Crystals that contain nickel, transverse speed of sound, volume per atom and formation energy

The table below holds the transverse speed of sound, volume per atom and formation energy for 10 crystals that contain nickel. All values are computed with SevenNet-l3i5 in SevenNet.

```
crystal,structure,transverse speed of sound (km/s),volume per atom (Å³),formation energy (eV/atom)
Mn2CoNi,P2/m,3.9,10.55,0.051
MnFeNi9Pt,P4mm,2.8,11.36,-0.082
Co3Ni2Ag,P-3m1,2.7,12.01,0.126
AlCoNiRe,P4mm,2.6,12.39,-0.181
Al3Ni2Ru,P-3m1,2.7,12.53,-0.714
Al7Ni5Pt2,P2/m,1.9,12.86,-0.747
Al3NiRu,I4mm,2.6,13.37,-0.627
ThNi2P2,P4/nmm,2.5,15.19,-1.049
InNi2Bi,Pmn2_1,1.5,17.73,-0.025
Ba2CoNiSe4,P4mm,1.7,24.71,-1.124
```

Of all the crystals here, Mn2CoNi has the highest transverse speed of sound (3.9 km/s) and InNi2Bi the lowest transverse speed of sound (1.5 km/s). On the whole, a larger volume per atom goes with a lower transverse speed of sound in this table. Al3Ni2Ru has a larger volume per atom than AlCoNiRe (12.53 Å³ against 12.39 Å³), yet its transverse speed of sound is higher (2.7 km/s against 2.6 km/s).